# Calculated volume per atom, formation energy, maximum zone-centre phonon frequency without LO shift and minimum optical phonon frequency for crystals that contain iron

This brief covers 9 crystals that contain iron. The volume per atom, formation energy, maximum zone-centre phonon frequency without LO shift and minimum optical phonon frequency in the table come from my PBEsol calculations in VASP.

| crystal | volume per atom (Å³) | formation energy (eV/atom) | max. phonon at Γ, no LO shift (cm⁻¹) | min. optical phonon at Γ (cm⁻¹) |
|---|---|---|---|---|
| CaFe2As2 (I4/mmm) | 15.798 | -0.6049 | 333.85 | 157.85 |
| TiInFeCo (F-43m) | 13.299 | -0.2280 | 250.48 | 229.25 |
| HfInFeCo (F-43m) | 14.431 | -0.2397 | 230.98 | 171.30 |
| FeTeSe (Pmn2_1) | 18.116 | -0.3439 | 294.69 | 122.97 |
| FeSi (P2_13) | 10.696 | -0.6441 | 481.50 | 212.59 |
| LaFe2P2 (I4/mmm) | 15.284 | -1.0900 | 432.95 | 133.37 |
| Fe2PdPt (P4/mmm) | 13.264 | -0.1270 | 247.60 | 112.97 |
| FeCoAs2 (Pmn2_1) | 12.814 | -0.3669 | 336.90 | 130.26 |
| FeTe2 (Pnnm) | 20.371 | -0.2664 | 277.59 | 114.33 |

I find the highest formation energy for Fe2PdPt (-0.1270 eV/atom) and the lowest for LaFe2P2 (-1.0900 eV/atom). On the whole, a higher formation energy mostly comes with a lower maximum zone-centre phonon frequency without LO shift here. I note an exception in TiInFeCo and HfInFeCo. The formation energy is -0.2280 eV/atom for TiInFeCo and -0.2397 eV/atom for HfInFeCo, and the maximum zone-centre phonon frequency without LO shift is 250.48 cm⁻¹ and 230.98 cm⁻¹, so the maximum zone-centre phonon frequency without LO shift of TiInFeCo is higher.